### Crystals of space group Pm: net spin moments per atom

This table holds calculated net spin moments per atom for 14 crystals of space group Pm. The method was PBEsol, run in GPAW. Before these calculations, each crystal structure had been relaxed with PBE. The mean atomic mass is not a calculated result. It follows directly from the formula.

```
crystal	net moment per atom (μB)	mean atomic mass (u)
NaLiMn2S4	1.00	33.5
Mn3FeP4	0.56	43.1
LiZnAl4Fe2Ni4	0.11	43.9
ZnAl2FeNi2	0.06	48.8
Ti2WMoC2N2	0.08	53.4
NaLiMn2Se4	1.00	57.0
Mn3Co4WP4	0.81	59.0
CoRuSiGe	0.13	65.2
FeCo2Ni2Ru	1.12	65.4
NiPt2RuSi4	0.03	82.8
MnFe4Ni3Pt2	1.70	84.5
TaVSe5	0.10	89.5
Hf3MoSi4	0.05	93.0
Mn2ZnCdTe4	1.25	99.8
```

These crystals show no clear relation between mean atomic mass and net spin moment per atom.